Computed elastic constant C12 and density of states near the Fermi level of crystals that contain copper

Here are the calculated elastic constant C12 and density of states near the Fermi level for 11 crystals that contain copper, obtained with PBE in the unnamed plane-wave code.

```
crystal     structure  C12 (GPa)  DOS within 0.2 eV of the Fermi level (states/eV per atom)
AlCuAg           I4mm     112.89                                                      0.233
ZnGaCu2        P4/mmm      54.74                                                      0.254
NaSc2CuTe4     P4/mmm      20.04                                                      0.281
CuAgSn         I4/mmm      37.65                                                      0.338
Al4CuIr          R-3m      75.32                                                      0.343
AlNiCu2         F-43m     147.87                                                      0.413
NiCuAgSn        F-43m     112.05                                                      0.417
Ni2CuSb       Heusler     147.22                                                      0.538
YCu         CsCl type      48.93                                                      0.587
ScCu        CsCl type      68.63                                                      0.700
CuAg2Mo2         I4mm      84.54                                                      0.773
```

AlNiCu2 has the highest elastic constant C12 in the table (147.87 GPa). The lowest elastic constant C12 belongs to NaSc2CuTe4 (20.04 GPa). Across these crystals, the elastic constant C12 says little about the density of states near the Fermi level. The 3 crystals that contain nickel have a mean elastic constant C12 of 135.71 GPa. For the others the mean is 62.84 GPa.